**Data set: lattice parameter a, formation energy and maximum zone-centre phonon frequency without LO shift of crystals with the half-Heusler structure**

This data set contains 15 crystals with the half-Heusler structure. For each, MACE 0.3.16 with MACE-MPA-0 provides the calculated lattice parameter a, formation energy and maximum zone-centre phonon frequency without LO shift.

| crystal | a (Å) | formation energy (eV/atom) | max. phonon at Γ, no LO shift (cm⁻¹) |
|---|---|---|---|
| NiSiGe | 5.6245 | -0.214 | 252.23 |
| NiCuPt | 5.6411 | 0.361 | 233.87 |
| ZnAlPt | 5.9479 | -0.630 | 234.12 |
| PtSiGe | 5.8990 | -0.027 | 237.49 |
| KAgO | 6.1523 | -0.445 | 221.18 |
| NaZnN | 5.3669 | 0.253 | 368.38 |
| PdGeAs | 6.0974 | -0.201 | 127.80 |
| NiGeC | 5.1838 | 0.927 | 246.36 |
| ZnAgN | 5.4859 | 0.733 | 145.82 |
| ZnCuN | 5.1425 | 0.475 | 169.60 |
| ZrSO | 5.7758 | -1.845 | 368.28 |
| HoNiSb | 6.3503 | -0.909 | 174.93 |
| HfIrAs | 6.1281 | -0.838 | 165.37 |
| NbFeSb | 5.8932 | -0.335 | 215.49 |
| ZrPtSi | 6.1210 | -1.016 | 277.44 |

At 6.3503 Å, the lattice parameter a of HoNiSb is the largest in the table. ZnCuN sits at the other end with 5.1425 Å. The formation energy and the lattice parameter a tend to move in opposite directions: a higher formation energy usually comes with a smaller lattice parameter a. KAgO breaks the pattern relative to ZrSO. Its formation energy is higher (-0.445 eV/atom against -1.845 eV/atom), while its lattice parameter a is larger (6.1523 Å against 5.7758 Å).